The following table gives the minimum direct gap, electron affinity and ionisation energy of 14 single layers. Every value in it was calculated with LDA in GPAW. I should add that the structures themselves were relaxed earlier with PBE, not with the method used for these values.

| crystal | minimum direct gap (eV) | electron affinity (eV) | ionisation energy (eV) |
|---|---|---|---|
| Re2WS6 | 0.54 | 4.6 | 4.922 |
| ZrTiSnS6 | 0.74 | 6.3 | 6.598 |
| Sb2Te3 | 0.81 | 4.3 | 4.987 |
| Bi2Sb2Te3SeS2 | 0.83 | 5.1 | 5.659 |
| SnBiSbSe4 | 0.84 | 5.3 | 5.781 |
| Bi5SbTe9 | 1.04 | 4.8 | 5.577 |
| As4Se3S3 | 1.08 | 5.1 | 5.782 |
| WMoSe4 | 1.45 | 4.0 | 5.470 |
| WMoO4 | 1.62 | 6.0 | 7.027 |
| InBiS3 | 1.66 | 5.1 | 6.682 |
| MoO3 | 2.51 | 6.9 | 8.600 |
| SnO | 2.88 | 2.7 | 5.592 |
| CaCdCl4 | 3.91 | 4.5 | 8.295 |
| MgCdCl4 | 4.04 | 4.2 | 8.278 |

Where the ionisation energy is higher, the minimum direct gap is mostly larger as well. Not every pair fits. For ZrTiSnS6 and WMoSe4 the ionisation energy is 6.598 eV and 5.470 eV, the minimum direct gap 0.74 eV and 1.45 eV, so ZrTiSnS6 has the smaller minimum direct gap in spite of its higher ionisation energy.

I find the largest minimum direct gap for MgCdCl4, at 4.04 eV, and the smallest for Re2WS6, at 0.54 eV. A near match in ionisation energy, 5.577 eV for Bi5SbTe9 and 5.592 eV for SnO, does not carry over to the minimum direct gap, which is 1.04 eV and 2.88 eV.